# Crystals that contain tellurium: volume per atom, maximum zone-centre phonon frequency without LO shift and density

For 13 crystals that contain tellurium, volume per atom, maximum zone-centre phonon frequency without LO shift and density were computed at the PET-OMat-S level with UPET 0.3.1, as listed below. Mean atomic mass needs no calculation. The formula fixes it.

```
crystal     structure  volume per atom (Å³)  max. phonon at Γ, no LO shift (cm⁻¹)  density (g/cm³)  mean atomic mass (u)
Pb4TeSeS2        Cmmm                  30.0                                   184            7.603                   137
GaAuTe2           R3m                  31.9                                   192            6.792                   130
MgHgTeSe         P3m1                  31.9                                   233            5.613                   108
Mn3RuTe8          R-3                  21.7                                   302            8.214                   107
Sn6Te3Se2S       C2/m                  29.7                                   134            5.986                   107
Ca2Hg2TeC         P-6                  24.5                                   273            7.022                   103
SrZnTeSe          R3m                  28.1                                   153            5.308                    90
Zn5Te4S           R3m                  27.6                                   288            5.223                    87
Sc2Ge2Te4S         Cm                  27.8                                   231            5.165                    86
LiGaTe2          P3m1                  27.7                                   319            4.977                    83
VPdTe2S2         P2/m                  22.5                                   311            5.864                    79
Mg8Te3SeS4       P3m1                  27.4                                   331            2.967                    49
Al2TeN           R-3m                  15.7                                   333            5.155                    49
```

The density ranges from 2.967 g/cm³ for Mg8Te3SeS4 to 8.214 g/cm³ for Mn3RuTe8. A higher density tends to go with a higher mean atomic mass in this set. The trend breaks for Ca2Hg2TeC and MgHgTeSe. Although the density of Ca2Hg2TeC is higher, at 7.022 g/cm³ against 5.613 g/cm³, its mean atomic mass of 103 u is lower than the 108 u of MgHgTeSe. The lower density of MgHgTeSe comes from the room its atoms take up. Its volume per atom is 31.9 Å³, compared with 24.5 Å³ for Ca2Hg2TeC, and this more than offsets the heavier atoms. Likewise, VPdTe2S2 has a higher density than Zn5Te4S, with 5.864 g/cm³ against 5.223 g/cm³, but a lower mean atomic mass, with 79 u against 87 u. Zn5Te4S is less dense than VPdTe2S2 despite its heavier atoms, because each atom takes up more room: 27.6 Å³ compared with 22.5 Å³. With density equal to mean atomic mass over volume per atom, that fully accounts for the result. Zn5Te4S and Al2TeN have nearly the same density, 5.223 g/cm³ and 5.155 g/cm³, but clearly different mean atomic masses, 87 u and 49 u.